Calculations with SCAN, run in GPAW 26.7.0, gave the Fermi velocity and density of states near the Fermi level of 6 crystals that contain ruthenium, which are listed in the table. Structural relaxation had been carried out earlier with r2SCAN, and the relaxed structures were used as given. The mean atomic mass was derived from the formula of each crystal rather than calculated. These calculations did not show whether all of these crystals can be made, and some of them exist only on paper.

```
crystal           mean atomic mass (u)  mean Fermi velocity (×10⁵ m/s)  DOS within 0.2 eV of the Fermi level (states/eV per atom)
CuRuMo2 (P4mm)                   89.13                           2.767                                                      0.894
TiTaCoRu (P4mm)                  97.20                           3.523                                                      0.483
AlRu (CsCl type)                 64.03                           5.816                                                      0.759
TiTaAlRu (P4mm)                  89.22                           2.660                                                      1.068
PtRu (WC type)                  148.07                           3.712                                                      1.320
TiTaCuRu (P4mm)                  98.36                           2.683                                                      0.554
```

The Fermi velocity ranged from 2.660 ×10⁵ m/s for TiTaAlRu to 5.816 ×10⁵ m/s for AlRu, so these two crystals had the lowest and the highest Fermi velocity in the set. In this table, the Fermi velocity and the mean atomic mass showed no clear relation. Splitting the table gave a mean Fermi velocity of 2.955 ×10⁵ m/s for the 3 crystals that contain tantalum and of 4.098 ×10⁵ m/s for the rest.